Crystals that contain titanium: volume per atom and formation energy

I ran PBEsol calculations in VASP for 8 crystals that contain titanium, and the table gives the resulting volume per atom and formation energy. Note that the mean atomic mass column comes from the chemical formula, not from the calculations.

```
crystal,structure,volume per atom (Å³),mean atomic mass (u),formation energy (eV/atom)
Hf4Ti4CN7,Amm2,10.51,63,-1.846
Ti4MnFeO8,F-43m,10.71,31,-2.504
Ti2PbCN2,P3m1,12.16,57,-0.635
TiTaC,Imma,13.20,80,-0.624
Ti3Nb2Al3,P6_3/mcm,16.94,51,-0.217
La2TiAlS6,P4/mmm,19.95,55,-1.554
TiSn2,I4/mcm,21.63,95,-0.289
TiCdCu2Te4,I-42m,28.09,100,-0.240
```

As a rule, though not without exceptions, a higher formation energy goes together with a larger volume per atom in this table. An exception is TiTaC: its formation energy (−0.624 eV/atom) is higher than that of La2TiAlS6 (−1.554 eV/atom), yet its volume per atom (13.20 Å³) is smaller than that of La2TiAlS6 (19.95 Å³). Of the crystals listed, TiCdCu2Te4 has the largest volume per atom, at 28.09 Å³, while Hf4Ti4CN7 has the smallest, at 10.51 Å³.